Crystals of three elements: volume per atom and minimum direct gap

The table below lists volume per atom and minimum direct gap for 10 crystals of three elements, calculated with rSCAN in VASP.

```
crystal                    volume per atom (Å³)  minimum direct gap (eV)
ZrSiO4 (I4_1/amd)                          10.9                    5.456
Hf2SnO6 (C2)                               23.0                    4.260
KTcO4 (I4_1/a)                             16.6                    3.719
MgB2C2 (P-3m1)                              7.3                    3.461
BaCaS2 (R-3m)                              28.0                    2.872
Sc2SeO2 (I4/mmm)                           14.8                    2.450
Mg3HgS4 (P-4m2)                            23.3                    2.255
Cs2PdC2 (P-3m1)                            29.5                    1.895
TlPbI3 (cubic perovskite)                  49.1                    1.583
Hg4GeS6 (Cc)                               24.4                    0.603
```

Values of minimum direct gap range from 0.603 eV for Hg4GeS6 to 5.456 eV for ZrSiO4. Minimum direct gap generally runs against volume per atom: crystals whose volume per atom is larger mostly have a smaller minimum direct gap.

Hf2SnO6 and MgB2C2 do not fit this pattern. Volume per atom is larger for Hf2SnO6 (23.0 Å³ against 7.3 Å³), while its minimum direct gap is larger (4.260 eV against 3.461 eV). The same deviation appears for BaCaS2 and Mg3HgS4. With 28.0 Å³ against 23.3 Å³, the volume per atom of BaCaS2 is larger. Its minimum direct gap, 2.872 eV, is nevertheless larger than that of Mg3HgS4, 2.255 eV. Of the crystals, 4 contain oxygen. Their minimum direct gap averages 3.971 eV, against 2.111 eV for the remainder. Hf2SnO6 (volume per atom 23.0 Å³, minimum direct gap 4.260 eV) and Mg3HgS4 (volume per atom 23.3 Å³, minimum direct gap 2.255 eV) match closely in volume per atom but not in minimum direct gap.